# Effective hole mass, Young's modulus and elastic constant C33 across crystals that contain indium

The numbers in this table are calculated, not measured: effective hole mass, Young's modulus and elastic constant C33 for 15 crystals that contain indium, from PBEsol runs in VASP 6.6.1.

| crystal | structure | hole mass (mₑ) | Young's modulus (GPa) | C33 (GPa) |
|---|---|---|---|---|
| Y3Al2InN6 | P31m | 2.1 | 118.56 | 166.2 |
| InPO4 | I4_1/amd | 3.8 | 163.52 | 396.8 |
| Al3InP4 | R3m | 0.3 | 106.43 | 155.9 |
| ZnGaInSe4 | I-4 | 0.2 | 55.09 | 55.8 |
| GaInCdSe4 | I-4 | 0.2 | 47.01 | 48.3 |
| VInC2 | R3m | 0.8 | 126.90 | 248.1 |
| Al3In2As5 | R3m | 0.1 | 85.41 | 124.8 |
| ScInN2 | P-4m2 | 1.1 | 119.96 | 165.9 |
| In2S3 | R-3c | 0.7 | 67.52 | 111.3 |
| ScInCdO4 | R3m | 2.1 | 100.22 | 234.3 |
| InAsO3 | R3m | 2.1 | 64.11 | 91.3 |
| ZnIn2S4 | P-42m | 0.4 | 57.74 | 57.8 |
| Al5InN6 | P4/mmm | 0.4 | 422.94 | 376.4 |
| Sc4InN5 | I4/m | 0.4 | 345.42 | 377.4 |
| AlGaIn3P5 | R3m | 0.2 | 95.33 | 141.8 |

Al5InN6 comes out with the highest Young's modulus, 422.94 GPa. The lowest Young's modulus belongs to GaInCdSe4, at 47.01 GPa. Young's modulus and elastic constant C33 tend to go up together here: where the Young's modulus is higher, the elastic constant C33 is mostly higher as well. Compare ScInN2 with ScInCdO4: Young's modulus is 119.96 GPa and 100.22 GPa, elastic constant C33 is 165.9 GPa and 234.3 GPa. So ScInN2 has the higher Young's modulus but the lower elastic constant C33. The 4 crystals that contain nitrogen have a mean Young's modulus of 251.72 GPa. For the others the mean is 88.12 GPa.